# Change in volume per atom and distance to the site's neighbours of gallium-doped crystals

For 7 gallium-doped crystals, the change in volume per atom and distance to the site's neighbours were calculated with PBE, using VASP 6.6.1. The results are given in the following table.

```
crystal  crystal structure                      defect  change in volume (%)  mean distance to neighbours (Å)
InSb           zinc blende  Ga-doped, cell of 32 atoms                  -1.2                             2.73
Si11Sn                  Cm  Ga-doped, cell of 36 atoms                   0.2                             2.51
NiCu2             fluorite  Ga-doped, cell of 24 atoms                   1.0                             2.36
ZnCr2S4             spinel  Ga-doped, cell of 28 atoms                  -0.4                             2.35
In6PN5                  Cm  Ga-doped, cell of 36 atoms                  -1.5                             2.11
In2O3                 R-3c  Ga-doped, cell of 30 atoms                  -2.1                             2.08
Rb2PtC2              P-3m1  Ga-doped, cell of 30 atoms                   5.8                             1.83
```

The change in volume per atom was largest for Ga-doped Rb2PtC2, at 5.8 %, and smallest for Ga-doped In2O3, at -2.1 %. For these crystals, the change in volume per atom was not a useful guide to the distance to the site's neighbours, as the two showed no clear relation. The 3 crystals that contain indium had a mean change in volume per atom of -1.6 %, against 1.6 % for the others.